**Formation energy, volume per atom and density of crystals that contain nitrogen**

The table lists the formation energy, volume per atom and density of 14 crystals that contain nitrogen, as calculated with PET-OMat-S in UPET. No calculation is involved in the mean atomic mass, which is given by the formula of each crystal.

```
crystal,formation energy (eV/atom),volume per atom (Å³),mean atomic mass (u),density (g/cm³)
BC2N (Pmm2),-0.205,5.93,12,3.42
B4AsN3 (Cm),-0.376,7.71,20,4.31
SrSi6N8 (Imm2),-1.171,12.01,25,3.39
ZrSi5N8 (Pm),-1.082,11.68,25,3.49
Mg4SiGeSn2N8 (P1),-0.634,12.86,34,4.42
YAlN2 (Pm),-1.301,12.16,36,4.91
Sc3Ga2InN6 (Cm),-0.907,11.23,39,5.83
Ga5InN6 (C2/m),0.038,10.47,46,7.24
Ga3AsN2 (R3),-0.168,15.28,52,5.65
Nb3CN2 (I4/mmm),-0.826,11.26,53,7.83
Al2In4P3N3 (Cm),-0.213,18.64,54,4.81
InN (wurtzite),0.032,16.09,64,6.65
TaWMo2N2 (P4mm),-0.451,12.33,97,13.13
In5Sb4N (R3m),0.125,32.39,108,5.51
```

Values of volume per atom extend from 5.93 Å³, calculated for BC2N, up to 32.39 Å³, calculated for In5Sb4N. Crystals with a higher mean atomic mass tend to have a larger volume per atom as well. One departure is seen for Nb3CN2, whose mean atomic mass of 53 u is higher than the 34 u of Mg4SiGeSn2N8, while its volume per atom of 11.26 Å³ is smaller than the 12.86 Å³ of Mg4SiGeSn2N8.